Calculated density, formation energy and volume per atom of crystals of space group I4/mmm

Here are 14 crystals of space group I4/mmm with their density, formation energy and volume per atom, all calculated with PET-OMat-S in UPET.

```
crystal	density (g/cm³)	formation energy (eV/atom)	volume per atom (Å³)
TbNi2B2C	7.9	-0.5357	10.9
Pd2BC2	7.3	0.7388	11.3
ZrHf2C3	10.5	-0.9734	12.7
Co2PtMo	13.0	0.0280	13.1
Ti2Cu3	6.8	-0.0793	13.9
YMn2Si2	5.4	-0.6571	15.6
CaC2	2.2	-0.0761	16.1
Al3Au	7.0	-0.1062	16.6
ZrGa8	6.5	-0.0939	18.3
BaLi2Ga2	4.0	-0.2856	24.4
MgIn3	6.0	-0.0558	25.4
BaVSb2	6.0	-0.4298	29.7
K4Na2MnCl8	2.0	-1.8796	30.5
Ba2Bi	5.8	-0.7612	46.4
```

Of all the crystals here, Ba2Bi comes out with the largest volume per atom (46.4 Å³), while TbNi2B2C has the smallest (10.9 Å³). I see a tendency for the density to be lower in crystals whose volume per atom is larger. Compare BaVSb2 with CaC2. The volume per atom is 29.7 Å³ for BaVSb2 and 16.1 Å³ for CaC2. The density is 6.0 g/cm³ and 2.2 g/cm³. So BaVSb2 has the larger volume per atom and yet the higher density. Although BaVSb2 takes up more room per atom than CaC2, it is the denser of the two. Its mean atomic mass is 107.95 u compared with 21.37 u, and that outweighs the larger volume. ZrGa8 and YMn2Si2 break the trend too: ZrGa8 has the larger volume per atom (18.3 Å³ against 15.6 Å³), yet its density of 6.5 g/cm³ is higher than the 5.4 g/cm³ of YMn2Si2. ZrGa8 has the larger volume per atom, yet it is denser than YMn2Si2. The reason is that its atoms are heavier on average, 72.11 u against 50.99 u, and density is the mean atomic mass divided by the volume per atom. The mean volume per atom is 33.5 Å³ among the crystals that contain barium (there are 3) and 16.8 Å³ among the others.